Calculated ionisation energy and band gap for a set of films that contain iodine

For 16 films that contain iodine, the ionisation energy and band gap given here were obtained from calculations with r2SCAN, performed in VASP. Structural relaxation preceded these calculations and was performed with PBE.

```
crystal,crystal structure,film,ionisation energy (eV),band gap (eV)
AgIO4(110),I-42m,14.7 Å,6.9,0.5
Y3C2I(11-20),P-3m1,7.5 Å,2.9,0.7
Cs2SnI6(111),Fm-3m,7.0 Å,6.1,0.9
Mg2AsI(11-20),R3m,11.2 Å,5.1,1.7
BiSeI(010),Pnma,8.4 Å,6.0,2.2
BiSI(010),Pnma,8.3 Å,6.2,2.4
Sr2H3I(11-20),P-3m1,10.6 Å,3.8,2.8
CsK2I3(110),–,"10 Å, K at the surface",5.5,3.6
CsRb2I3(110),–,"10 Å, Rb at the surface",5.3,3.7
KI(110),CsCl type,6.1 Å,5.4,3.9
Cs2RbTlI4(11-20),–,"11 Å, Tl at the surface",5.6,3.9
CsI(110),–,"10 Å, Cs at the surface",5.1,4.0
K2IBr(110),P4/mmm,14.8 Å,5.5,4.0
CsRbI2(11-20),–,"11 Å, Rb at the surface",5.5,4.1
Li2HIO(001),Pnma,13.2 Å,6.1,4.4
BaI2(010),Pnma,10.9 Å,7.0,4.6
```

The values given here reveal no systematic dependence of the ionisation energy on the band gap.